This table contains calculated values of the volume per atom, density and band gap for 9 crystals of space group Pnma. The calculations were made with LDA in the unnamed plane-wave code. Unlike the other values, the mean atomic mass is obtained from the formula alone.

| crystal | volume per atom (Å³) | density (g/cm³) | band gap (eV) | mean atomic mass (u) |
|---|---|---|---|---|
| LiTiPO5 | 10.3 | 3.35 | 3.311 | 21 |
| LiGePO5 | 9.6 | 4.12 | 3.576 | 24 |
| LiMoPO5 | 10.8 | 4.13 | 0.000 | 27 |
| BaCl2 | 26.9 | 4.28 | 4.643 | 69 |
| BaI2 | 38.5 | 5.62 | 2.930 | 130 |
| CaCo2O4 | 8.8 | 5.95 | 0.365 | 32 |
| Sm2S3 | 21.0 | 6.27 | 0.000 | 79 |
| Sm2Te3 | 29.8 | 7.63 | 0.000 | 137 |
| NiGe | 12.7 | 8.56 | 0.000 | 66 |

A tendency is seen for the mean atomic mass to be higher in crystals whose volume per atom is larger. This does not hold for LiTiPO5 and CaCo2O4. The volume per atom of LiTiPO5 is larger, 10.3 Å³ against 8.8 Å³, while its mean atomic mass is lower, 21 u against 32 u. A volume per atom of 38.5 Å³ is calculated for BaI2, the largest value in the table. The smallest, 8.8 Å³, belongs to CaCo2O4.